In this section we turn to 6 crystals of space group Pmmm, whose product of resistivity and mean free path, Drude plasma energy and volume per atom were calculated with PBEsol using VASP 6.6.1 and are set out in the table below.

```
crystal   resistivity × mean free path (×10⁻¹⁶ Ω m²)  Drude plasma energy (eV)  volume per atom (Å³)
TiAlCoIr                                      15.134                       3.6                13.160
TiAlCoNi                                       8.705                       4.7                12.166
FeCoNi2                                        7.430                       6.0                10.588
Al5Cu                                          6.439                       9.9                15.231
TiTaPtRu                                       6.434                       6.3                15.225
RhIr                                           3.970                       9.1                13.788
```

Comparing the volume per atom with the Drude plasma energy, one finds that the two mostly rise together, a larger volume per atom going with a higher Drude plasma energy in most of the table. Compare TiAlCoIr and FeCoNi2. Although the volume per atom of TiAlCoIr is larger (13.160 Å³ against 10.588 Å³), its Drude plasma energy (3.6 eV) is lower than the 6.0 eV of FeCoNi2. Al5Cu, with a volume per atom of 15.231 Å³, and TiTaPtRu, with 15.225 Å³, are hardly to be told apart by this measure, but their Drude plasma energies, 9.9 eV and 6.3 eV, are clearly different. Averaged over the 3 crystals that contain cobalt, the volume per atom comes to 11.971 Å³, compared with 14.748 Å³ for the remainder. The largest volume per atom in the table belongs to Al5Cu and the smallest to FeCoNi2, the two values being 15.231 Å³ and 10.588 Å³.